Table of density and volume per atom for crystals that contain nitrogen

This page collects calculated density and volume per atom for 12 crystals that contain nitrogen. The calculations were carried out in the unnamed plane-wave code at the PBE level. Unlike the other columns, the mean atomic mass follows directly from the formula.

| crystal | structure | density (g/cm³) | volume per atom (Å³) | mean atomic mass (u) |
|---|---|---|---|---|
| BN | P6_3mc | 3.46 | 5.96 | 12 |
| MgSi3N2 | R-3m | 2.79 | 13.55 | 23 |
| AlGa2N3 | P3m1 | 5.07 | 11.39 | 35 |
| ZrTi2N3 | P-3m1 | 6.08 | 10.43 | 38 |
| ZrN2 | P4_2/nmc | 5.83 | 11.32 | 40 |
| Zn2GeN3 | P-3m1 | 6.81 | 9.97 | 41 |
| Ti3WN4 | Pm-3m | 8.19 | 9.72 | 48 |
| Zn2SnN3 | P6/mmm | 3.58 | 22.56 | 49 |
| ZrZnN | Cmmm | 6.58 | 14.35 | 57 |
| GdN | NiAs type | 9.01 | 15.78 | 86 |
| Ta3N | P4/mmm | 14.89 | 15.53 | 139 |
| W3N | Cu3Au type | 16.24 | 14.46 | 141 |

Crystals with a larger volume per atom tend to have a higher mean atomic mass as well. This does not hold for every pair. MgSi3N2 has a larger volume per atom than Ti3WN4 (13.55 Å³ against 9.72 Å³), but a lower mean atomic mass (23 u against 48 u).